Table 1 lists the density and Fermi velocity of 10 crystals that contain sodium, calculated at the PBE level with GPAW. Volumes obtained with PBE are usually slightly larger than measured ones, so the densities come out slightly too low.

```
crystal     structure  density (g/cm³)  mean Fermi velocity (×10⁵ m/s)
NaPdPtSb         P3m1            8.725                            5.01
KNaAu2         P4/mmm            7.035                            6.46
NaHgCl2        P4/mmm            4.684                            6.40
NaIn            Fd-3m            4.458                            7.46
NaInSe         P4/mmm            3.772                            6.37
NaGe            Fd-3m            3.591                            6.31
NaInS          P4/mmm            3.377                            6.09
NaVS2           P-3m1            3.124                            0.78
NaS         CsCl type            2.323                            4.79
NaS       zinc blende            1.435                            1.16
```

A higher density is, for most entries, accompanied by a higher Fermi velocity. One departure from this trend involves NaPdPtSb and NaIn: although the density of NaPdPtSb is higher (8.725 g/cm³ versus 4.458 g/cm³), its Fermi velocity, 5.01 ×10⁵ m/s, is lower than that of NaIn, 7.46 ×10⁵ m/s. The density ranges from 1.435 g/cm³ for NaS (zinc blende) to 8.725 g/cm³ for NaPdPtSb.